## Calculated Fermi velocity and density of states near the Fermi level of crystals that contain selenium

The Fermi velocity and density of states near the Fermi level of the 11 crystals that contain selenium in the following table are calculated values, obtained with rev-vdW-DF2 as implemented in VASP. The calculations start from structures that had already been relaxed with PBE+D3(BJ). The column of mean atomic masses is taken from the formulas and does not come from the calculations.

| crystal | mean Fermi velocity (×10⁵ m/s) | mean atomic mass (u) | DOS within 0.2 eV of the Fermi level (states/eV per atom) |
|---|---|---|---|
| TiSe2 (CdI2 type) | 4.19 | 68.60 | 0.32 |
| TaSe2 (CdI2 type) | 5.70 | 112.96 | 0.49 |
| CuSe (P4/nmm) | 4.74 | 71.26 | 0.68 |
| CuSe (NiAs type) | 6.22 | 71.26 | 0.57 |
| NbSeS (R3m) | 2.31 | 67.98 | 0.89 |
| NaGaTeSe (R3m) | 3.59 | 74.82 | 0.83 |
| ZrTeSe (P3m1) | 4.24 | 99.27 | 0.26 |
| ReSeS (R3m) | 3.55 | 99.08 | 0.69 |
| CuSbSe2 (P4mm) | 9.17 | 85.81 | 0.24 |
| GaAgTeSe (R3m) | 4.65 | 96.04 | 0.68 |
| VSe2 (CdI2 type) | 3.12 | 69.63 | 0.76 |

Of all the crystals in the table, NbSeS shows the highest density of states near the Fermi level (0.89 states/eV per atom) and CuSbSe2 the lowest (0.24 states/eV per atom). There is a general tendency for the Fermi velocity to be lower in crystals whose density of states near the Fermi level is higher. This is not without exceptions. CuSe (P4/nmm), whose density of states near the Fermi level of 0.68 states/eV per atom is higher than that of TiSe2 (0.32 states/eV per atom), has a Fermi velocity of 4.74 ×10⁵ m/s, which is higher than the 4.19 ×10⁵ m/s of TiSe2.